## Calculated maximum gap near the Fermi level and distance to the site's neighbours for boron-doped crystals that contain nitrogen

The table below gives the maximum gap near the Fermi level and distance to the site's neighbours of 7 boron-doped crystals that contain nitrogen, calculated with PBEsol in Quantum ESPRESSO.

| crystal | crystal structure | defect | max. gap near the Fermi level (eV) | mean distance to neighbours (Å) |
|---|---|---|---|---|
| Si3N4 | I-43d | B-doped, cell of 28 atoms | 3.535 | 1.602 |
| Si2GeN4 | I-42d | B-doped, cell of 28 atoms | 3.131 | 1.596 |
| AlN | rock salt | B-doped, cell of 32 atoms | 2.990 | 1.926 |
| Ga3AlN4 | P-43m | B-doped, cell of 32 atoms | 2.358 | 1.643 |
| Si2Ge3SnN8 | Imm2 | B-doped, cell of 28 atoms | 1.532 | 2.040 |
| Si3Sn3N8 | Pm | B-doped, cell of 28 atoms | 1.393 | 1.628 |
| ZnSiN2 | R3m | B-doped, cell of 28 atoms | 1.172 | 1.431 |

If you look for a link between distance to the site's neighbours and maximum gap near the Fermi level in these data, you will not find a clear one. B-doped Ga3AlN4 and B-doped Si3Sn3N8 have nearly the same distance to the site's neighbours, 1.643 Å and 1.628 Å, but clearly different maximum gaps near the Fermi level: 2.358 eV and 1.393 eV.